## Summary of distance to the site's neighbours and change in volume per atom in point defects in crystals that contain antimony

This table covers 9 point defects in crystals that contain antimony. Their distance to the site's neighbours and change in volume per atom were calculated in VASP 6.6.1 at the r2SCAN level.

```
crystal         crystal structure                      defect  mean distance to neighbours (Å)  change in volume (%)
Sb2O5                        C2/c  As-doped, cell of 28 atoms                           1.9116                 −1.86
Al5SbAs2P2                   Imm2  Si-doped, cell of 30 atoms                           2.4177                  0.77
AlIn3Sb2P2                     Cm  Si-doped, cell of 32 atoms                           2.4539                 −0.11
Al2GaIn3Sb3As3                 Cm                    16.7% Ge                           2.6027                 −1.01
Ga3In2Sb5                     R3m  Ge-doped, cell of 30 atoms                           2.6986                 −0.62
Ga2SbAs                     P-4m2  Te-doped, cell of 32 atoms                           2.7204                  1.24
Al2Ga5Sb4As3                  R3m                      25% Te                           2.8127                  2.46
GaInSb2                       R3m  Sn-doped, cell of 28 atoms                           2.8343                  0.89
Ga2In5Sb7                     R3m                    14.3% Te                           2.9390                  2.75
```

In this set, the change in volume per atom is largest for Ga2In5Sb7 with 14.3% Te (2.75 %) and smallest for As-doped Sb2O5 (−1.86 %). Crystals with a larger change in volume per atom tend to have a larger distance to the site's neighbours as well. Despite a change in volume per atom of 0.77 %, larger than the −1.01 % of Al2GaIn3Sb3As3 with 16.7% Ge, Si-doped Al5SbAs2P2 has a distance to the site's neighbours of 2.4177 Å, which is smaller than the 2.6027 Å of Al2GaIn3Sb3As3 with 16.7% Ge. Mean change in volume per atom: 0.95 % for the 6 crystals that contain gallium, −0.40 % for the others.